## Sheets that contain sulfur: energy above the bulk and ionisation energy

The table holds calculated energy above the bulk and ionisation energy. It covers 6 sheets that contain sulfur. The method is vdW-DF-C09, and the program is SIESTA.

```
crystal           form  energy above the bulk (J/m²)  ionisation energy (eV)
GeS           2 layers                         0.693                    4.87
Al2Ge2S5  single layer                         0.426                    5.39
GaS           2 layers                         0.395                    5.83
ZrHf2S6       2 layers                         0.470                    6.25
Sn3Se2S4      2 layers                         0.355                    6.29
InS       single layer                         0.392                    6.41
```

The ionisation energies mostly run against the energies above the bulk. A crystal with a higher energy above the bulk usually has a lower ionisation energy. Compare ZrHf2S6 with Al2Ge2S5. The energy above the bulk of ZrHf2S6, 0.470 J/m², is higher than the 0.426 J/m² of Al2Ge2S5. The ionisation energy of ZrHf2S6, 6.25 eV, is higher than the 5.39 eV of Al2Ge2S5. This goes against the tendency. The ionisation energy ranges from 4.87 eV for GeS to 6.41 eV for InS.